## Crystals that contain arsenic: band gaps

Below are the band gaps of 16 crystals that contain arsenic. They were calculated with AM05. The program was ABINIT. The structures used here were not relaxed with the same method. Their relaxation had been done with r2SCAN. The formula of each crystal gives its mean atomic mass. No calculation is involved in that value.

```
crystal      structure  mean atomic mass (u)  band gap (eV)
NaLi2As        Heusler                 27.95            1.1
B2AsP            P-4m2                 31.88            1.0
Al3AsP2          I-4m2                 36.30            1.4
AlGaAsP            R3m                 50.65            1.2
Ga3AsP2          I-4m2                 57.67            1.3
Al2Ga3As5        I-4m2                 63.77            1.0
Al2In3As3P2        R3m                 68.51            0.6
AlIn5As2P4        P3m1                 72.90            0.4
Al5InSb4As2       P3m1                 73.88            0.3
In3AsP2          I-4m2                 80.22            0.2
TlAsS2            R-3m                 85.86            0.2
RuAs         NiAs type                 88.00            0.0
RuAs              Pnma                 88.00            0.0
In5As4P          I-4m2                 90.48            0.0
Ga5InSb4As2       P3m1                 91.69            0.0
In5SbAs4         I-4m2                 99.55            0.0
```

In the series Al3AsP2 1.4 eV, Ga3AsP2 1.3 eV, In3AsP2 0.2 eV, one element is replaced by the next one down its group. The band gap decreases with each step. The table shows a tendency. The mean atomic mass mostly falls as the band gap grows. Ga3AsP2 and B2AsP go against this tendency. The band gap of Ga3AsP2 is larger, at 1.3 eV against 1.0 eV. Yet its mean atomic mass is higher, at 57.67 u against 31.88 u. Al3AsP2 and NaLi2As form another exception. Al3AsP2 has the larger band gap, at 1.4 eV against 1.1 eV. Yet its mean atomic mass is higher, at 36.30 u against 27.95 u. The mean band gap is 0.2 eV for the 7 crystals that contain indium. It is 0.8 eV for all other crystals.